For 10 iridium-doped crystals we calculated the change in volume per atom and distance to the site's neighbours with PET-OMat-S, using UPET. The results are collected in the table below.

| crystal | crystal structure | defect | change in volume (%) | mean distance to neighbours (Å) |
|---|---|---|---|---|
| AuSn | NiAs type | Ir-doped, cell of 32 atoms | -1.7 | 2.7845 |
| SrTiO3 | I4/mcm | Ir-doped, cell of 40 atoms | -1.1 | 2.7652 |
| Co | hcp | Ir-doped, cell of 36 atoms | 1.3 | 2.5287 |
| RuP4 | P-1 | Ir-doped, cell of 30 atoms | 0.3 | 2.4081 |
| LiLa2FeO6 | R-3 | Ir-doped, cell of 40 atoms | 1.9 | 1.9538 |
| AlP | zinc blende | Ir-doped, cell of 54 atoms | -0.3 | 2.3232 |
| SrRu2O6 | P-31m | Ir-doped, cell of 27 atoms | 0.5 | 1.9728 |
| Rh | fcc | Ir-doped, cell of 27 atoms | 0.1 | 2.7027 |
| PtAs2 | Pa-3 | Ir-doped, cell of 24 atoms | -0.6 | 2.4951 |
| AlRu | CsCl type | Ir-doped, cell of 32 atoms | 0.0 | 2.6119 |

The table shows an inverse tendency between change in volume per atom and distance to the site's neighbours. A larger change in volume per atom mostly comes with a smaller distance to the site's neighbours. When Ir-doped Co and Ir-doped AlP are compared, the tendency is reversed: Ir-doped Co has the larger change in volume per atom, 1.3 % against -0.3 %, yet its distance to the site's neighbours is larger, 2.5287 Å against 2.3232 Å. Of the crystals listed, Ir-doped AuSn has the largest distance to the site's neighbours (2.7845 Å) and Ir-doped LiLa2FeO6 has the smallest distance to the site's neighbours (1.9538 Å).